# Crystals that contain selenium: densities

For 15 crystals that contain selenium, I give the densities below. These are calculated values, obtained with r2SCAN as implemented in VASP 6.6.1. Mean atomic masses come from the chemical formulas and are not part of the computed results.

```
crystal,density (g/cm³),mean atomic mass (u)
Ge4SeS3 (Pmmm),4.8,58.21
Ta2Se5 (Cmmm),6.3,108.11
Ga2BiSe4 (P4/nnc),5.6,94.90
Sn3TeSe2 (P-3m1),6.2,106.95
TiSe2 (I4_1/amd),4.9,68.60
ZnCdHg3Te4Se (Cm),6.9,136.89
Cu3SbSe4 (Pmm2),5.7,78.54
ZnCuAgSnSe4 (I-4),5.6,83.92
SnPbSeS (Amm2),6.7,109.24
AlAg2BSe4 (I-4),5.4,71.18
CuGe4Te2Se3 (I4mm),6.0,84.62
Pt8SeS7 (P1),11.0,116.50
Cd3Sn2Te4Se (R3m),6.7,116.40
CrGe2Se3 (Immm),5.7,72.36
Nb2Se5 (I4/mmm),3.5,82.95
```

Pt8SeS7 has the highest density here (11.0 g/cm³), while Nb2Se5 has the lowest (3.5 g/cm³). Where the mean atomic mass is higher, the density is usually higher too. Nb2Se5 and AlAg2BSe4 do not fit the tendency. With 82.95 u against 71.18 u, Nb2Se5 has the higher mean atomic mass, while its density of 3.5 g/cm³ is lower than the 5.4 g/cm³ of AlAg2BSe4. Density follows from mean atomic mass divided by volume per atom. For Nb2Se5 the volume per atom, 39.688 Å³, exceeds that of AlAg2BSe4, 21.813 Å³, by more than its mass exceeds that of AlAg2BSe4, so Nb2Se5 ends up the less dense crystal. I note that Pt8SeS7 and Cd3Sn2Te4Se are close in mean atomic mass, 116.50 u versus 116.40 u, yet far apart in density, 11.0 g/cm³ versus 6.7 g/cm³. The crystals that contain sulfur, 3 in number, average 7.5 g/cm³ in density, while the rest average 5.7 g/cm³.